**Table of minimum direct gaps for crystals of two elements**

The table lists 7 crystals of two elements together with their minimum direct gaps, calculated with HSE06+D3(BJ) in VASP 6.6.1. The geometries on which these values rest were obtained by relaxation with r2SCAN+D3(BJ). Unlike the other columns, the mean atomic mass is obtained from the formula and not from calculation.

| crystal | structure | mean atomic mass (u) | minimum direct gap (eV) |
|---|---|---|---|
| InTe | R3m | 121 | 0.98 |
| HfS2 | P2_1/m | 81 | 2.18 |
| SnS2 | P6_3mc | 61 | 2.42 |
| SiP | R3m | 30 | 2.70 |
| C5Br4 | P2_1/c | 42 | 2.75 |
| GaS | R3m | 51 | 2.78 |
| BS | P-3m1 | 21 | 4.34 |

The minimum direct gap ranges from 0.98 eV for InTe to 4.34 eV for BS. A larger minimum direct gap goes, as a rule, with a lower mean atomic mass. An exception is GaS compared with SiP. Although GaS has the larger minimum direct gap, 2.78 eV against 2.70 eV, its mean atomic mass of 51 u is higher than the 30 u of SiP.